### Values of band gap, ionisation energy and electron affinity in a set of films with (100) faces that contain oxygen

The table lists the band gap, ionisation energy and electron affinity of 16 films with (100) faces that contain oxygen, calculated with PBE0@PBE in GPAW. Lattice parameters and atomic positions were fixed at the values from a PBEsol relaxation.

```
crystal	crystal structure	film	band gap (eV)	ionisation energy (eV)	electron affinity (eV)
SiGeO4(100)	P-42_1m	6.5 Å	5.67	10.3	4.589
SnSiO4(100)	Pmn2_1	8.9 Å	2.98	8.2	5.180
Sr2MgB2O6(100)	C2/m	7.9 Å	5.53	6.2	0.623
GaInO3(100)	C2/m	19.1 Å	4.10	8.3	4.202
SiGeN2O(100)	P2_1	9.6 Å	5.06	8.1	3.080
GaPO4(100)	I-4	4.9 Å	5.69	10.0	4.272
ZrO2(100)	P4_2/nmc	3.6 Å	6.13	7.7	1.527
LaSbO4(100)	Pbcn	8.1 Å	4.94	8.4	3.426
GeO2(100)	P4_12_12	10.0 Å	5.88	10.1	4.196
AlInO3(100)	C2/m	18.9 Å	4.86	8.2	3.329
Ga2O3(100)	C2/m	17.9 Å	4.73	8.8	4.043
HfO2(100)	P4_2/nmc	10.7 Å	6.29	7.3	0.997
AlNO4(100)	P2_1	7.8 Å	5.02	9.8	4.826
Nb2O5(100)	Pmmn	9.5 Å	4.73	7.9	3.141
HfMoO5(100)	Pmn2_1	3.8 Å	4.91	8.3	3.427
Li3Al2GaO6(100)	C2/m	8.7 Å	4.88	6.8	1.878
```

Crystals with a larger electron affinity tend to have a higher ionisation energy as well. Exceptions exist. One is SnSiO4(100), whose electron affinity of 5.180 eV is larger than the 4.196 eV of GeO2(100), while its ionisation energy of 8.2 eV is lower than the 10.1 eV of GeO2(100). The electron affinity of GaInO3(100) (4.202 eV) is close to that of GaPO4(100) (4.272 eV), yet their ionisation energy values differ clearly (8.3 eV and 10.0 eV).